This screening covered 20 crystals of two elements. Their linear thermal expansion coefficient at 300 K and Young's modulus were computed with PET-OMAD-S in UPET and are collected in the table.

```
crystal	linear thermal expansion at 300 K (×10⁻⁶/K)	Young's modulus (GPa)
CaI2 (Pnnm)	21.21	18.98
MgCd (Pmma)	24.85	41.83
SrHg (CsCl type)	25.34	46.18
LuMg (CsCl type)	14.59	60.58
Sc7Ti (P-6m2)	8.75	77.63
AlCl3 (R-3c)	18.50	79.62
NiGe2 (fluorite)	15.63	85.19
GaPd (P2_13)	14.31	135.38
ScAl3 (Cu3Au type)	14.97	149.05
PdPt3 (Cu3Au type)	9.41	153.75
NiMo3 (Cu3Au type)	12.29	169.74
CaB6 (Pm-3m)	6.02	188.01
NbMo3 (Cmmm)	5.30	215.00
NbMo3 (Fm-3m)	5.28	219.59
TaMo3 (Cmmm)	5.34	221.25
Cr3Mo (Fm-3m)	6.98	245.18
HfS (WC type)	7.05	259.59
WMo (P4/nmm)	5.24	284.80
Al2Os (I4/mmm)	7.81	293.84
IrRu3 (Cu3Au type)	7.31	568.89
```

Sorting the table by linear thermal expansion coefficient at 300 K shows the Young's modulus mostly decreasing as the linear thermal expansion coefficient at 300 K increases. Compare Al2Os and NbMo3 (Cmmm). The linear thermal expansion coefficient at 300 K of Al2Os (7.81 ×10⁻⁶/K) is larger than that of NbMo3 (Cmmm) (5.30 ×10⁻⁶/K), but the Young's modulus of Al2Os (293.84 GPa) is higher than that of NbMo3 (Cmmm) (215.00 GPa). IrRu3 has the highest Young's modulus in the set, at 568.89 GPa, while the lowest Young's modulus belongs to CaI2, at 18.98 GPa.